**Density and mean nearest-neighbour distance calculated for crystals of space group Imm2**

The 15 crystals of space group Imm2 in the table below were treated with PET-OMAD-S in UPET 0.3.1, and their calculated density and mean nearest-neighbour distance are listed. It should be borne in mind that the mean atomic mass is determined by the formula and not by the calculations.

| crystal | density (g/cm³) | mean atomic mass (u) | mean nearest-neighbour distance (Å) |
|---|---|---|---|
| BaAl2In2 | 5.40 | 84.2 | 2.91 |
| CsRbSiI5Br | 4.65 | 106.8 | 2.89 |
| TiTa2NbAl8 | 6.31 | 59.9 | 2.71 |
| MgZn2Cd2Te5 | 5.37 | 101.8 | 2.71 |
| GeBi2Te2S2 | 6.65 | 115.7 | 2.66 |
| MgZn2Te3 | 5.01 | 89.6 | 2.65 |
| NiRu5Si3Ge3 | 9.40 | 72.2 | 2.52 |
| Ga3In2As5 | 5.44 | 81.3 | 2.49 |
| Ga2In3As2P3 | 4.98 | 72.7 | 2.49 |
| AlGa4As5 | 4.96 | 68.0 | 2.45 |
| SiGe2 | 4.42 | 57.8 | 2.40 |
| Ga3AsP2 | 4.58 | 57.7 | 2.37 |
| SiGe8C | 5.17 | 62.1 | 2.32 |
| YScGaN3 | 5.79 | 40.9 | 2.19 |
| TiNb2CN2 | 7.33 | 45.6 | 2.14 |

For the crystals in the table, the density and the mean nearest-neighbour distance appear to be unrelated. NiRu5Si3Ge3 shows the highest density (9.40 g/cm³) and SiGe2 the lowest (4.42 g/cm³).